The table lists the net spin moment per atom outside the frozen 4f shells and volume per atom of 8 crystals that contain cobalt, calculated with PBE in VASP.

| crystal | structure | net moment per atom, without frozen 4f (μB) | volume per atom (Å³) |
|---|---|---|---|
| Dy6InCo2 | Immm | 0.000 | 24.97 |
| KErCoS3 | Cmcm | 0.000 | 24.14 |
| Tb4CdCo | F-43m | 0.000 | 25.51 |
| Tm7In6Co5Si3 | P-6 | 0.003 | 19.85 |
| HoGa3Co | Pm-3m | 0.026 | 16.72 |
| TbCoAs | P6_3/mmc | 0.147 | 18.48 |
| Er2Co7B3 | P6/mmm | 0.318 | 11.46 |
| ErTiCo11 | Imm2 | 1.151 | 12.37 |

Crystals with a larger net spin moment per atom outside the frozen 4f shells tend to have a smaller volume per atom. The tendency does not hold for TbCoAs compared with HoGa3Co. Although the net spin moment per atom outside the frozen 4f shells of TbCoAs is larger, 0.147 μB as opposed to 0.026 μB, its volume per atom of 18.48 Å³ is larger than the 16.72 Å³ of HoGa3Co. Among the crystals listed, Tb4CdCo has the largest volume per atom (25.51 Å³) and Er2Co7B3 the smallest (11.46 Å³). The 3 crystals that contain erbium have a mean volume per atom of 15.99 Å³, compared with 21.11 Å³ for the rest.